The following table presents calculated values of the gap between filled and empty levels and maximum shift of a host atom for 10 point defects in crystals that contain iodine. The calculations were performed in VASP with r2SCAN+D3(BJ).

```
crystal  crystal structure                                             defect  gap between filled and empty levels (eV)  max. shift of a host atom (Å)
Cd2I3Cl               R-3m                 Cl-on-I antisite, cell of 24 atoms                                       2.5                           0.13
TaI2Cl2               Immm                  Cu interstitial, cell of 31 atoms                                       0.1                           0.16
BiTeI                 P3m1                   H interstitial, cell of 28 atoms                                       0.0                           0.20
ZrIN                  R-3m                       Zr vacancy, cell of 23 atoms                                       0.0                           0.21
SbSI                  Pnma                 Sb-on-S antisite, cell of 24 atoms                                       0.1                           0.22
BiI                   C2/m          I vacancy (site 1 of 2), cell of 23 atoms                                       0.3                           0.32
Mg3ICl5               P31m  Mg-on-Cl antisite (site 1 of 2), cell of 27 atoms                                       1.0                           0.56
BiSI                  Pnma                   S interstitial, cell of 25 atoms                                       1.5                           0.72
BiSeI                 Pnma                  Se interstitial, cell of 25 atoms                                       1.3                           0.75
SbSeI                 Pnma                   I interstitial, cell of 25 atoms                                       0.0                           1.65
```

There is no evident relation in this table between the gap between filled and empty levels of a crystal and its maximum shift of a host atom.